We consider 11 crystals that contain cobalt. Their formation energy, Fermi velocity and density of states near the Fermi level were computed in GPAW at the PBEsol level and are listed below.

```
crystal   structure  formation energy (eV/atom)  mean Fermi velocity (×10⁵ m/s)  DOS within 0.2 eV of the Fermi level (states/eV per atom)
CoBi      NiAs type                       0.156                            4.38                                                        0.8
CoPd           C2/m                       0.068                            2.78                                                        1.1
Co3Pd          Pmmm                       0.062                            2.96                                                        1.0
Co2Ni     CdI2 type                       0.003                            3.35                                                        0.9
AlCo2Cu      P4/mmm                      -0.112                            1.91                                                        1.2
CoNiSbAs       P3m1                      -0.261                            4.67                                                        0.6
AlCo2Mo      P4/mmm                      -0.319                            3.79                                                        0.5
TaCo2Rh      P4/mmm                      -0.364                            3.04                                                        0.8
CoB            Cmcm                      -0.444                            3.22                                                        0.3
CoNiSi2        Pmm2                      -0.544                            3.76                                                        0.4
TiAlCoIr       Pmmm                      -0.711                            3.07                                                        0.5
```

On the whole, the density of states near the Fermi level is higher where the formation energy is higher. This is a tendency, not a law. CoBi is an exception. Its formation energy is higher than that of AlCo2Cu (0.156 eV/atom against -0.112 eV/atom). Yet its density of states near the Fermi level, 0.8 states/eV per atom, is lower than that of AlCo2Cu, 1.2 states/eV per atom. The formation energy reaches its maximum for CoBi and its minimum for TiAlCoIr. The two values are 0.156 eV/atom and -0.711 eV/atom.